## Computed values of band gaps: crystals that contain oxygen

Listed below are 10 crystals that contain oxygen with their band gaps, as obtained from LAK calculations in VASP. The crystal structures were relaxed beforehand with PBE. Unlike the other quantities, the mean atomic mass requires no calculation beyond the formula.

```
crystal     structure  band gap (eV)  mean atomic mass (u)
La2AlFeO6      P4/mmm            0.0                  45.7
SiO2           Pna2_1            5.9                  20.0
KTiSeO           Pmm2            0.5                  45.5
ZrHfSiGeO8        I-4            4.9                  41.5
MgSiO3            R-3            6.9                  20.1
La2YAl3O9        Cmmm            3.9                  39.4
Na3SbO4          P2/c            2.8                  31.8
NaLiZr4O8       F-43m            0.0                  37.3
TiInO3            R3c            0.0                  42.1
YScO3        P6_3/mmc            3.8                  36.4
```

The table shows a tendency for the mean atomic mass to be lower in crystals whose band gap is larger. Against the trend, ZrHfSiGeO8, although its band gap (4.9 eV) is larger than that of Na3SbO4 (2.8 eV), has a mean atomic mass of 41.5 u, which is higher than the 31.8 u of Na3SbO4. A further exception is KTiSeO: its band gap is larger than that of NaLiZr4O8 (0.5 eV against 0.0 eV), yet its mean atomic mass is higher (45.5 u against 37.3 u).